Here we have 9 crystals that contain chlorine, and for each one the Poisson's ratio and effective electron mass were calculated with r2SCAN, using VASP.

```
crystal	structure	Poisson's ratio	electron mass (mₑ)
K2PdCl4	P4/mmm	0.2521	1.074
CaCl2	Pnnm	0.2687	0.910
K2PtCl6	Fm-3m	0.2727	0.660
CsCl	rock salt	0.3154	0.420
Cs2BrCl	Heusler	0.2674	0.339
Mg4AsCl5	P-62m	0.3610	0.324
AgCl	rock salt	0.4243	0.286
YBi2ClO4	P4/mmm	0.2753	0.281
CuCl	zinc blende	0.4193	0.272
```

Looking across the table, a higher Poisson's ratio tends to come with a smaller effective electron mass. Compare K2PtCl6 with Cs2BrCl. The Poisson's ratio is higher for K2PtCl6 (0.2727 against 0.2674), but the effective electron mass of K2PtCl6 is larger (0.660 mₑ against 0.339 mₑ). Of all the crystals here, the Poisson's ratio is highest for AgCl (0.4243) and lowest for K2PdCl4 (0.2521).